### Crystals of space group P6/mmm that contain iridium: lattice parameter c and mean nearest-neighbour distance

For 6 crystals of space group P6/mmm that contain iridium we have calculated the lattice parameter c and mean nearest-neighbour distance with r2SCAN, using VASP, and the results are collected in the following table.

| crystal | c (Å) | mean nearest-neighbour distance (Å) |
|---|---|---|
| LaIr3Si2 | 3.67 | 2.5865 |
| IrPb | 4.52 | 2.8123 |
| CeIr5 | 4.35 | 2.7079 |
| ThIr5 | 4.36 | 2.7241 |
| LaIr5 | 4.31 | 2.7271 |
| YIr5 | 4.33 | 2.7019 |

On the whole, crystals with a larger lattice parameter c also tend to have a larger mean nearest-neighbour distance, although the trend is not without exceptions. The tendency does not hold for CeIr5 and LaIr5. With a larger lattice parameter c (4.35 Å against 4.31 Å), CeIr5 still has a smaller mean nearest-neighbour distance (2.7079 Å against 2.7271 Å). Of the crystals in the table, IrPb has the largest mean nearest-neighbour distance, 2.8123 Å, and LaIr3Si2 the smallest, 2.5865 Å.